## Table of lattice parameter a and maximum zone-centre phonon frequency without LO shift for crystals with the Heusler structure

The following table collects the calculated lattice parameter a and maximum zone-centre phonon frequency without LO shift of 9 crystals with the Heusler structure. The calculations were carried out in UPET at the PET-OMat-S level.

<table>
<tr><th>crystal</th><th>a (Å)</th><th>max. phonon at Γ, no LO shift (cm⁻¹)</th></tr>
<tr><td>MnTlNi2</td><td>6.119</td><td>198</td></tr>
<tr><td>MnInNi2</td><td>6.041</td><td>218</td></tr>
<tr><td>MnAlGa2</td><td>6.427</td><td>180</td></tr>
<tr><td>Co2AgSn</td><td>6.143</td><td>216</td></tr>
<tr><td>NbV2W</td><td>6.249</td><td>259</td></tr>
<tr><td>In2NiAg</td><td>6.615</td><td>131</td></tr>
<tr><td>MnRu2Ge</td><td>6.001</td><td>235</td></tr>
<tr><td>MnGaNi2</td><td>5.788</td><td>249</td></tr>
<tr><td>MnPt2Sb</td><td>6.506</td><td>154</td></tr>
</table>

Of all crystals listed, NbV2W has the highest maximum zone-centre phonon frequency without LO shift (259 cm⁻¹) and In2NiAg the lowest (131 cm⁻¹). The maximum zone-centre phonon frequency without LO shift and the lattice parameter a tend to move in opposite directions across the table. A counterexample is provided by NbV2W and MnInNi2. The maximum zone-centre phonon frequency without LO shift is 259 cm⁻¹ for NbV2W and 218 cm⁻¹ for MnInNi2, so that of NbV2W is higher. The lattice parameter a is 6.249 Å for NbV2W and 6.041 Å for MnInNi2, so that of NbV2W is larger.